Point defects in crystals that contain vanadium compared by substitution energy and distance to the site's neighbours

For 11 point defects in crystals that contain vanadium the table gives substitution energy and distance to the site's neighbours, each value calculated at the PET-MAD-S 1.6 level with UPET.

```
crystal   crystal structure                      defect  substitution energy (eV)  mean distance to neighbours (Å)
TaNb2VN4               Pmm2  Pb-doped, cell of 32 atoms                      7.48                             2.39
VGaC2                  P3m1  Hg-doped, cell of 32 atoms                      2.89                             2.60
V2AlC              P6_3/mmc   P-doped, cell of 32 atoms                      1.96                             2.19
VSiC2                  P3m1   B-doped, cell of 32 atoms                      1.73                             1.77
V6SiAs                 Pm-3  Al-doped, cell of 32 atoms                      1.50                             2.66
VIr3                 I4/mmm  Au-doped, cell of 32 atoms                      1.10                             2.75
TaV2            cubic Laves  Hf-doped, cell of 24 atoms                      0.62                             3.01
Zr3VC4                Pm-3m  Mo-doped, cell of 32 atoms                      0.43                             2.34
V                       bcc  Pb-doped, cell of 54 atoms                      0.40                             2.76
ScVO4              I4_1/amd  Ta-doped, cell of 36 atoms                     -0.70                             1.83
TaVC2                  R-3m  Ti-doped, cell of 28 atoms                     -0.80                             2.17
```

Hf-doped TaV2 comes out with the largest distance to the site's neighbours in the table, 3.01 Å, while B-doped VSiC2 has the smallest, 1.77 Å. In this table the distance to the site's neighbours and the substitution energy don't show any clear relation to each other.

Here the defects carry no charge, and their energies assume atoms are exchanged with the pure elements.